The table below summarises the gap between filled and empty levels and maximum atomic spin moment of 10 point defects in crystals that contain silicon. All values were obtained from TPSS calculations performed in VASP. The geometries used here were obtained from earlier relaxations with PBE.

```
crystal    crystal structure                                               defect  gap between filled and empty levels (eV)  max. spin moment of an atom (μB)
Si3N4                   P31c                            S-doped, cell of 28 atoms                                     0.000                               0.0
Si4SnC5                 Imm2  C vacancy (next to 2 Si and 2 Sn), cell of 29 atoms                                     0.000                               0.2
SnSiO4                    P2                           Sb-doped, cell of 36 atoms                                     0.573                               0.2
MgSiN2                Pna2_1                                              12.5% O                                     0.243                               0.2
SiGe5N8                  I-4           N vacancy (next to 3 Ge), cell of 27 atoms                                     0.054                               0.2
SiGeSnN4                  Cm           Ge vacancy (6-fold site), cell of 27 atoms                                     0.000                               0.3
Si5GeN8                  I-4           Si vacancy (site 2 of 2), cell of 27 atoms                                     0.170                               0.5
Si2GeN4                   Cc                         Ge vacancy, cell of 27 atoms                                     0.037                               0.5
Si3Ge3N8                  R3                         Ge vacancy, cell of 27 atoms                                     0.000                               0.5
SiGe2SnO8               Cmm2           Ge vacancy (site 1 of 2), cell of 23 atoms                                     0.000                               0.6
```

The mean gap between filled and empty levels is 0.044 eV for the 6 crystals that contain germanium and 0.204 eV for all others. For the crystals listed, knowledge of the maximum atomic spin moment gives little indication of the gap between filled and empty levels.